Transverse speed of sound and longitudinal speed of sound in crystals that contain scandium, calculated values

The table lists transverse speed of sound and longitudinal speed of sound for 14 crystals that contain scandium. All values were calculated with MACE-MPA-0 in MACE 0.3.16.

```
crystal         structure  transverse speed of sound (km/s)  longitudinal speed of sound (km/s)
ScRuBi2O6              R3                              2.24                                4.31
ScGaBi2O6             R-3                              2.69                                4.68
Sc2TeO6               R-3                              3.16                                4.97
YScTa2O8               P2                              2.78                                5.61
ScGa2In3Cu6O12      P-31m                              2.73                                5.69
ScTaO4               P2/c                              3.21                                6.22
NaScTa2O6           Fm-3m                              2.98                                6.47
Sc3InN              Pm-3m                              4.03                                6.50
ScInO3             Pna2_1                              3.61                                6.80
LuSc2AlO6           P-6m2                              3.51                                6.83
Sc4ZnCdO8           F-43m                              3.59                                7.01
Sc2TaNbO8            Cmmm                              3.93                                7.28
ScAl2GaO6              Cm                              4.32                                8.07
Sc5AlN6             P-3m1                              6.01                                9.85
```

The transverse speed of sound follows the longitudinal speed of sound in most cases. A higher longitudinal speed of sound tends to mean a higher transverse speed of sound. An example that breaks the trend is Sc4ZnCdO8, whose longitudinal speed of sound of 7.01 km/s is higher than the 6.50 km/s of Sc3InN, but whose transverse speed of sound of 3.59 km/s is lower than the 4.03 km/s of Sc3InN. A further case runs against the trend. ScGa2In3Cu6O12 has a higher longitudinal speed of sound than Sc2TeO6 (5.69 km/s and 4.97 km/s). Even so, the transverse speed of sound of ScGa2In3Cu6O12 is lower than that of Sc2TeO6 (2.73 km/s and 3.16 km/s). Transverse speed of sound ranges from 2.24 km/s for ScRuBi2O6 to 6.01 km/s for Sc5AlN6. Crystals that contain aluminium number 3. On average their transverse speed of sound is 4.61 km/s. For the remaining crystals it is 3.18 km/s.